**Table of net spin moments per atom for crystals of space group P-3m1**

We calculate the net spin moments per atom of 10 crystals of space group P-3m1. We use r2SCAN and run the calculations in VASP 6.6.1. The table below shows the results. The geometries are those relaxed with PBE+U, not with the method used for the values. We list the mean atomic mass for comparison. It comes from the formula, not from the calculations.

```
crystal      net moment per atom (μB)  mean atomic mass (u)
Ba3Nb2NiO9                      0.133                  53.4
Li6Ti2VF18                      0.037                  19.6
Cs2LiCoF6                       0.400                  44.6
Ba3Ta2VO9                       0.200                  64.6
Mg3NiGe2O8                      0.000                  28.9
Sr5V3Cr2O15                     0.040                  37.4
RbCrW2O8                        0.250                  52.8
Sr3Fe2TeO9                      0.000                  43.1
Al2FeF9                         0.000                  23.4
MgCo3Ge2O8                      0.000                  33.9
```

As a rule, a higher mean atomic mass comes with a larger net spin moment per atom. The rule is a tendency, not a law. An exception is Sr3Fe2TeO9 against Li6Ti2VF18: Sr3Fe2TeO9 has the higher mean atomic mass of the two (43.1 u against 19.6 u), yet its net spin moment per atom of 0.000 μB is smaller than that of Li6Ti2VF18 (0.037 μB). We cannot tell from these calculations whether all the crystals can be made. Some of them are so far only on paper.